Calculated formation energy and volume per atom for crystals that contain lead

This entry collects formation energy and volume per atom of 9 crystals that contain lead. We calculated everything with PBE, using VASP. Mean atomic mass is worked out from the formula, not computed in the runs.

```
crystal	mean atomic mass (u)	formation energy (eV/atom)	volume per atom (Å³)
ZrAl2Pb (Pmm2)	88.1	-0.03	21.4
Sr2Mn2Pb (Pbam)	98.5	0.24	28.7
CaTi2PbO6 (P4mm)	43.9	-2.73	13.4
LiLaPbP2 (Pmmm)	83.0	-0.73	22.2
Ge9Pb (R3m)	86.1	0.09	26.0
Sn2Pb3Se3S2 (R-3m)	116.0	-0.50	28.0
HfPbO3 (Imma)	86.7	-2.58	14.1
Tm12Fe2Pb3 (I4/mmm)	162.4	-0.23	26.8
CdPbSe2 (I4/mcm)	119.4	-0.45	25.9
```

There is a general tendency for a higher formation energy to come with a larger volume per atom. Not every pair follows it. For ZrAl2Pb the formation energy is −0.03 eV/atom and for Sn2Pb3Se3S2 it is −0.50 eV/atom, but the volume per atom of ZrAl2Pb (21.4 Å³) is smaller than that of Sn2Pb3Se3S2 (28.0 Å³). Of all crystals in the table, Sr2Mn2Pb has the largest volume per atom (28.7 Å³) and CaTi2PbO6 the smallest volume per atom (13.4 Å³).